# Electron affinity, band gap and ionisation energy of films with (0001) faces

Below are the electron affinity, band gap and ionisation energy of 15 films with (0001) faces. Each value comes from a PBE0@PBE calculation carried out in GPAW 26.7.0. The geometries were taken from an earlier relaxation with PBE, a method different from the one used here.

```
crystal          crystal structure                    film  electron affinity (eV)  band gap (eV)  ionisation energy (eV)
SiO2(0001)                       –   9 Å, O at the surface                     3.9            6.3                  10.176
MgSiO3(0001)                   R-3                   9.1 Å                     0.6            6.3                   6.909
AlGaO3(0001)                   R-3                   4.5 Å                     2.4            5.2                   7.554
GeO2(0001)                  P3_121                   7.7 Å                     4.9            5.1                  10.032
Si5S2O8(0001)                    –   9 Å, S at the surface                     3.5            4.9                   8.368
Ga2O3(0001)                   R-3c                   4.5 Å                     3.2            4.7                   7.889
Si5Se2O8(0001)                   –  9 Å, Se at the surface                     3.3            4.3                   7.567
Si2SeO3(0001)                    –  7 Å, Se at the surface                     3.3            4.3                   7.565
In2S3(0001)                   R-3c                   8.9 Å                     4.5            3.4                   7.880
Si3N4(0001)                 P6_3/m                   4.4 Å                     3.8            3.4                   7.143
Ge15P2N18(0001)                  –   8 Å, P at the surface                     4.2            2.8                   6.969
SiGe(0001)                    R-3m         6.5 Å, H-capped                     2.8            2.7                   5.492
Ge3N4(0001)                      –   8 Å, N at the surface                     4.6            2.6                   7.153
Li3Sb(0001)               P6_3/mmc                  12.5 Å                     1.8            2.0                   3.805
K3P(0001)                 P6_3/mmc                  15.2 Å                     1.5            1.4                   2.922
```

On the whole, the ionisation energy is higher where the band gap is larger, although the rule is not strict. One exception is MgSiO3(0001), which has a larger band gap than In2S3(0001) (6.3 eV against 3.4 eV) but a lower ionisation energy (6.909 eV against 7.880 eV). Among the crystals, 8 contain oxygen. Their band gap averages 5.1 eV, while that of the others averages 2.6 eV.